Listed here are 15 crystals of space group R3m with their minimum direct gap and volume per atom, each obtained from a PBEsol calculation in SIESTA.

| crystal | minimum direct gap (eV) | volume per atom (Å³) |
|---|---|---|
| Al2O3 | 4.040 | 9.2 |
| CaHfO2F2 | 4.563 | 12.1 |
| B5As4P | 2.520 | 13.5 |
| KHO | 3.484 | 14.4 |
| Al3B2N5 | 3.830 | 8.7 |
| Mg2Zn2CdO5 | 0.654 | 12.8 |
| Zn4HgS5 | 1.040 | 20.8 |
| MgZn4HgS6 | 1.091 | 21.2 |
| Zn3AlInO6 | 1.468 | 11.5 |
| ZrZnSb2 | 0.961 | 31.2 |
| Zn4CdSeS4 | 1.572 | 21.3 |
| Ga3BP4 | 0.702 | 18.2 |
| AlBPN | 1.607 | 11.6 |
| ZnHg2PbSe4 | 0.308 | 30.0 |
| Al2GaIn2As5 | 0.186 | 25.4 |

Crystals with a larger minimum direct gap mostly have a smaller volume per atom, though not in every case. For Zn4CdSeS4 and Mg2Zn2CdO5, things go the other way: Zn4CdSeS4 leads in minimum direct gap with 1.572 eV against 0.654 eV, but its volume per atom is larger, at 21.3 Å³ compared with 12.8 Å³. KHO and Zn3AlInO6 also go against the tendency. Although the minimum direct gap of KHO is larger (3.484 eV against 1.468 eV), its volume per atom of 14.4 Å³ is larger than the 11.5 Å³ found for Zn3AlInO6. Taking the 7 crystals that contain zinc separately, their mean minimum direct gap is 1.013 eV, and that of the others 2.616 eV.